Calculated isotopically pure lattice thermal conductivity at 300 K, density and minimum optical phonon frequency for crystals of space group R3m

For 17 crystals of space group R3m, the isotopically pure lattice thermal conductivity at 300 K, density and minimum optical phonon frequency were calculated with r2SCAN using the unnamed plane-wave code, and the results are collected in the table below.

| crystal | lattice thermal conductivity at 300 K, single isotopes (W/(m K)) | density (g/cm³) | min. optical phonon at Γ (cm⁻¹) |
|---|---|---|---|
| Cd5TeSeS3 | 3.92 | 5.15 | 22.41 |
| Ge11Pb3 | 10.20 | 6.33 | 23.45 |
| AlGaIn2Sb4 | 14.56 | 5.26 | 31.06 |
| Al4CdAs4Se | 15.76 | 4.17 | 37.25 |
| GaIn6As7 | 16.79 | 5.50 | 26.17 |
| Ga5Sb3P2 | 18.23 | 5.09 | 38.13 |
| AlGa3InAs5 | 21.13 | 5.04 | 40.63 |
| Ga3B2Sb5 | 21.43 | 5.71 | 38.30 |
| Ga3B2As5 | 26.77 | 5.28 | 51.82 |
| AlIn4P5 | 33.21 | 4.32 | 41.62 |
| Ga3B2P5 | 34.96 | 3.83 | 68.94 |
| Ge2SiN4 | 46.17 | 5.83 | 152.93 |
| Al2In3N5 | 47.89 | 5.78 | 57.71 |
| Si3Ge11 | 48.44 | 4.73 | 41.56 |
| Al2Ga3P5 | 49.98 | 3.41 | 60.11 |
| Si7Ge | 82.90 | 2.73 | 82.56 |
| Al3GaInN5 | 85.51 | 4.81 | 74.87 |

On balance, a higher minimum optical phonon frequency goes with a higher isotopically pure lattice thermal conductivity at 300 K in this set. Ga3B2P5 and Si3Ge11 illustrate an exception: the minimum optical phonon frequency of Ga3B2P5 (68.94 cm⁻¹) is higher than that of Si3Ge11 (41.56 cm⁻¹), but the isotopically pure lattice thermal conductivity at 300 K of Ga3B2P5 (34.96 W/(m K)) is lower than that of Si3Ge11 (48.44 W/(m K)).

In the series Ga3B2P5 34.96 W/(m K), Ga3B2As5 26.77 W/(m K), Ga3B2Sb5 21.43 W/(m K), where one element is swapped for the next one down its group, every step brings a drop in the isotopically pure lattice thermal conductivity at 300 K. Of the crystals listed, Al3GaInN5 has the highest isotopically pure lattice thermal conductivity at 300 K, at 85.51 W/(m K), and Cd5TeSeS3 the lowest isotopically pure lattice thermal conductivity at 300 K, at 3.92 W/(m K).